The table lists 11 crystals that contain gallium with their Debye temperature, Young's modulus, elastic constant C33 and elastic constant C44. We calculate all values with GFN1-xTB in tblite.

```
crystal      structure  elastic Debye temperature (K)  Young's modulus (GPa)  C33 (GPa)  C44 (GPa)
GaIn2AsP2         P3m1                            247                  60.47      119.0         16
Al2Ga4As3P3       P3m1                            330                  80.11      126.4         24
Al2GaIn2P5         R3m                            344                  82.30      129.1         27
Ga6BiPO14          R3m                            355                  86.69      138.7         23
Al3GaIn2P6        P3m1                            358                  82.96      144.3         25
Al3Ga4As6P       I-4m2                            310                  78.52       85.8         40
GaAlAs2          I-42d                            298                  75.31       88.0         38
AlGa4InAs6        P3m1                            261                  67.21      124.8         19
GaIn6P7            R3m                            274                  70.30      120.1         24
Al2GaAs3         I-4m2                            303                  74.16       85.4         38
Ga7As5P2           R3m                            304                  82.12      115.0         29
```

As a rule, a higher Young's modulus comes with a higher Debye temperature. The rule is a tendency, not a law. An exception is Ga6BiPO14 against Al3GaIn2P6: Ga6BiPO14 has the higher Young's modulus of the two (86.69 GPa against 82.96 GPa), yet its Debye temperature of 355 K is lower than that of Al3GaIn2P6 (358 K). The Young's modulus ranges from 60.47 GPa for GaIn2AsP2 to 86.69 GPa for Ga6BiPO14. The 5 crystals that contain indium have a mean Young's modulus of 72.65 GPa. The others have a mean of 79.48 GPa.

We cannot tell from these calculations whether all the crystals can be made. Some of them are so far only on paper.